## Distance to the site's neighbours and maximum atomic spin moment across point defects in crystals that contain oxygen

The table below holds calculated values of distance to the site's neighbours and maximum atomic spin moment for 7 point defects in crystals that contain oxygen. All of them come from r2SCAN runs in VASP 6.6.1.

```
crystal    crystal structure                      defect  mean distance to neighbours (Å)  max. spin moment of an atom (μB)
Sr2NiMoO6               I4/m                     16.7% N                             1.84                              0.94
ZnO                rock salt  Cu-doped, cell of 32 atoms                             2.14                              0.64
Zn2CdO3                   Cm                    12.5% Mn                             2.02                              4.36
Ge3SnO8                 Cmmm   P-doped, cell of 24 atoms                             2.10                              0.21
ZnCdO2                    Cm                    12.5% Cu                             1.99                              0.65
ZrO2                P4_2/mnm                     12.5% F                             2.32                              0.35
GeNi2O4               spinel  Al-doped, cell of 28 atoms                             1.80                              1.62
```

Al-doped GeNi2O4 shows the smallest distance to the site's neighbours, 1.80 Å, and ZrO2 with 12.5% F the largest, 2.32 Å. In most pairs of crystals, the one with the larger maximum atomic spin moment has the smaller distance to the site's neighbours. Compare Zn2CdO3 with 12.5% Mn with Sr2NiMoO6 with 16.7% N: Zn2CdO3 with 12.5% Mn has the larger maximum atomic spin moment (4.36 μB versus 0.94 μB) but the larger distance to the site's neighbours (2.02 Å versus 1.84 Å).